### Calculated substitution energy and distance to the site's neighbours of point defects in crystals that contain selenium

For 7 point defects in crystals that contain selenium, the table gives substitution energy and distance to the site's neighbours. The values come from r2SCAN+D3(BJ) calculations that I run in the unnamed code.

<table>
<tr><th>crystal</th><th>crystal structure</th><th>defect</th><th>substitution energy (eV)</th><th>mean distance to neighbours (Å)</th></tr>
<tr><td>SnSe2</td><td>CdI2 type</td><td>Lu-doped, cell of 27 atoms</td><td>-2.7</td><td>2.78</td></tr>
<tr><td>ZrSn3Se8</td><td>P2/m</td><td>Al-doped, cell of 36 atoms</td><td>-0.4</td><td>2.60</td></tr>
<tr><td>TiMoSe2S2</td><td>P3m1</td><td>Br-doped, cell of 24 atoms</td><td>-0.1</td><td>2.64</td></tr>
<tr><td>Ga3InTeSe3</td><td>P3m1</td><td>Sb-doped, cell of 32 atoms</td><td>1.7</td><td>2.59</td></tr>
<tr><td>AlSe</td><td>P6_3mc</td><td>As-doped, cell of 48 atoms</td><td>2.0</td><td>2.39</td></tr>
<tr><td>Ga8Se5S3</td><td>P3m1</td><td>Ge-doped, cell of 48 atoms</td><td>2.1</td><td>2.47</td></tr>
<tr><td>WSe2</td><td>P6_3/mmc</td><td>Sn-doped, cell of 24 atoms</td><td>3.3</td><td>2.92</td></tr>
</table>

Of all the crystals here, Sn-doped WSe2 comes out with the highest substitution energy (3.3 eV), while Lu-doped SnSe2 has the lowest (-2.7 eV). Here the substitution energy and the distance to the site's neighbours seem unrelated, at least in any way the table makes clear. Each defect is neutral, and its energy is for atoms exchanged with the pure elements.